### Distance to the site's neighbours, maximum atomic spin moment and gap between filled and empty levels of cobalt-doped crystals that contain oxygen

Calculations with r2SCAN+rVV10 in the unnamed plane-wave code give the distance to the site's neighbours, maximum atomic spin moment and gap between filled and empty levels of the 14 cobalt-doped crystals that contain oxygen shown in the table.

```
crystal   crystal structure                      defect  mean distance to neighbours (Å)  max. spin moment of an atom (μB)  gap between filled and empty levels (eV)
GaInO3             P6_3/mmc  Co-doped, cell of 40 atoms                             1.94                              2.96                                     0.000
SrTiO3               I4/mcm  Co-doped, cell of 40 atoms                             1.95                              3.27                                     0.000
CsLiMoO4              F-43m  Co-doped, cell of 28 atoms                             1.89                              2.13                                     0.000
HgO                  P3_221  Co-doped, cell of 24 atoms                             1.90                              2.49                                     0.048
ZnO                wurtzite  Co-doped, cell of 48 atoms                             1.97                              2.51                                     0.050
Bi2SeO2              I4/mmm  Co-doped, cell of 25 atoms                             1.84                              1.68                                     0.702
LiO                P6_3/mmc  Co-doped, cell of 72 atoms                             2.08                              1.91                                     0.794
Si2N2O               Cmc2_1  Co-doped, cell of 40 atoms                             1.83                              2.97                                     0.887
LaAlO3                 R-3c  Co-doped, cell of 40 atoms                             1.96                              3.05                                     0.896
BaCu2O2            I4_1/amd  Co-doped, cell of 30 atoms                             1.81                              1.80                                     0.993
MgAl2O4                Cmcm  Co-doped, cell of 70 atoms                             1.99                              2.97                                     1.135
GeO2               P4_12_12  Co-doped, cell of 24 atoms                             1.78                              3.14                                     1.468
YCuO2                  R-3m  Co-doped, cell of 28 atoms                             1.80                              1.85                                     2.272
ZnAl2O4              spinel  Co-doped, cell of 28 atoms                             1.95                              2.52                                     2.445
```

No clear trend connects the distance to the site's neighbours with the gap between filled and empty levels for these crystals. Although the distance to the site's neighbours of Co-doped LaAlO3 (1.96 Å) nearly equals that of Co-doped ZnAl2O4 (1.95 Å), the gap between filled and empty levels differs clearly, 0.896 eV for Co-doped LaAlO3 and 2.445 eV for Co-doped ZnAl2O4. For the 3 entries that contain aluminium, the gap between filled and empty levels averages 1.492 eV. For all other entries it averages 0.656 eV.